This table covers 12 crystals of space group P-3m1. It gives their minimum direct gaps, calculated with LDA. The program was Quantum ESPRESSO 7.5. The crystal structures were relaxed beforehand with a different method, PBEsol. Unlike the other columns, the mean atomic mass follows from the formula.

\begin{tabular}{lrr}
\hline
crystal & minimum direct gap (eV) & mean atomic mass (u) \\
\hline
Hf2TiO6 & 1.95 & 55.65 \\
Rb4PdPtC4 & 1.25 & 69.14 \\
Y2AlN3 & 1.37 & 41.14 \\
Ba3Ta2SnO9 & 1.48 & 69.11 \\
Sr3Hf2PbO9 & 3.38 & 64.74 \\
Ba3Hf2SnO9 & 4.52 & 68.78 \\
Cs4PdPtC4 & 1.47 & 88.12 \\
LaScAl2O6 & 3.87 & 33.38 \\
Sr3Hf2SnO9 & 4.49 & 58.84 \\
Ba3CaTa2O9 & 3.39 & 63.86 \\
GaInCu2O4 & 1.02 & 46.95 \\
Y2O3 & 4.55 & 45.16 \\
\hline
\end{tabular}

Of all entries, Y2O3 has the largest minimum direct gap: 4.55 eV. At the other end is GaInCu2O4, with 1.02 eV. Sorting by minimum direct gap gives no clear order in the mean atomic mass. Split the table. The 9 crystals that contain oxygen average 3.18 eV in minimum direct gap. The others average 1.36 eV.